## Calculated values for films that contain hafnium: work function and density of states near the Fermi level

Each of the 7 films that contain hafnium in the table has been treated with PBEsol in GPAW, and the work function and density of states near the Fermi level given there are the results of these calculations. For the structures themselves, a prior relaxation with r2SCAN was used.

```
crystal          crystal structure   film  work function (eV)  DOS within 0.2 eV of the Fermi level (states/eV per atom)
Hf2TiC3(110)                I4/mmm  9.1 Å               4.167                                                      0.169
HfTaNbC3(010)                 Imm2  9.0 Å               3.639                                                      0.239
HfNbC2(110)                 P4/mmm  4.5 Å               3.402                                                      0.333
HfTa2C3(010)                  Immm  4.5 Å               3.349                                                      0.403
HfTiSi2Ge2(110)               F222  8.6 Å               4.142                                                      0.565
HfSe(11-20)                WC type  8.7 Å               3.643                                                      0.631
HfTiSiGe(010)               P2_1/m  7.4 Å               3.868                                                      0.646
```

No crystal in the table exceeds HfTiSiGe(010) in density of states near the Fermi level (0.646 states/eV per atom), and none falls below Hf2TiC3(110) (0.169 states/eV per atom). No clear relation between density of states near the Fermi level and work function emerges from this table.